### Films with (100) faces compared by minimum direct gap and ionisation energy

For this exercise we calculated the minimum direct gap and ionisation energy of 12 films with (100) faces with PBEsol, using CP2K 2026.2, and collected the results in the table. Keep in mind that the geometries come from a PBE relaxation carried out beforehand.

| crystal | crystal structure | film | minimum direct gap (eV) | ionisation energy (eV) |
|---|---|---|---|---|
| Na2PdAs2(100) | Cmcm | 6.0 Å | 0.4 | 2.434 |
| Al3Ga2As3P2(100) | Imm2 | 6.0 Å | 0.6 | 5.434 |
| AlGa4As5(100) | I-4 | 9.1 Å | 1.0 | 4.442 |
| Si4GeSn(100) | Imm2 | 6.0 Å, H-capped | 1.0 | 4.550 |
| Sc2GeTe4(100) | I-4m2 | 5.9 Å | 1.1 | 5.122 |
| LaCuSeO(100) | P4/nmm | 4.1 Å | 1.2 | 4.073 |
| PbSbClO2(100) | Cmcm | 11.4 Å | 1.7 | 6.288 |
| TaVO5(100) | Pmn2_1 | 3.8 Å | 2.2 | 7.106 |
| NaTaO3(100) | Cmcm | 3.6 Å | 3.1 | 6.524 |
| ZrO2(100) | P4_2/nmc | 9.1 Å | 3.1 | 5.102 |
| Mg2ClF3(100) | – | 9 Å, Cl at the surface | 3.2 | 7.335 |
| SiO2(100) | I4_1/amd | 3.5 Å | 5.3 | 8.313 |

No crystal in the table exceeds SiO2(100) in minimum direct gap (5.3 eV), and none falls below Na2PdAs2(100) (0.4 eV). Compare the ionisation energy with the minimum direct gap: where one is higher, the other is usually larger too. Compare Al3Ga2As3P2(100) with LaCuSeO(100). Although Al3Ga2As3P2(100) has the higher ionisation energy of the two (5.434 eV against 4.073 eV), its minimum direct gap of 0.6 eV is smaller than the 1.2 eV of LaCuSeO(100). Another case that goes against the trend involves PbSbClO2(100) and ZrO2(100). Although the ionisation energy of PbSbClO2(100) (6.288 eV) is higher than that of ZrO2(100) (5.102 eV), the minimum direct gap of PbSbClO2(100) (1.7 eV) is smaller than that of ZrO2(100) (3.1 eV). Sc2GeTe4(100) (5.122 eV) and ZrO2(100) (5.102 eV) are close in ionisation energy, yet they stand well apart in minimum direct gap, at 1.1 eV and 3.1 eV.